**Calculated elastic constant C11, density of states near the Fermi level and elastic constant C44 of crystals with the bcc structure**

We calculated the elastic constant C11, density of states near the Fermi level and elastic constant C44 of 7 crystals with the bcc structure with WC as implemented in SIESTA, and the values are collected in the table.

```
crystal  C11 (GPa)  DOS within 0.2 eV of the Fermi level (states/eV per atom)  C44 (GPa)
Li              13                                                        0.5      13.22
Ag             116                                                        0.3      74.04
In              42                                                        0.5       9.38
Na              10                                                        0.4       8.04
Mo             494                                                        0.6     108.90
Ta             291                                                        1.3      76.40
Fe             305                                                        0.9     112.32
```

When the crystals were compared pairwise, the one with the higher density of states near the Fermi level usually also had the higher elastic constant C44. Compared with Ag, In had a higher density of states near the Fermi level (0.5 states/eV per atom against 0.3 states/eV per atom) but a lower elastic constant C44 (9.38 GPa against 74.04 GPa), contrary to the trend. The highest density of states near the Fermi level in the set belonged to Ta, at 1.3 states/eV per atom, while Ag had the lowest density of states near the Fermi level, at 0.3 states/eV per atom.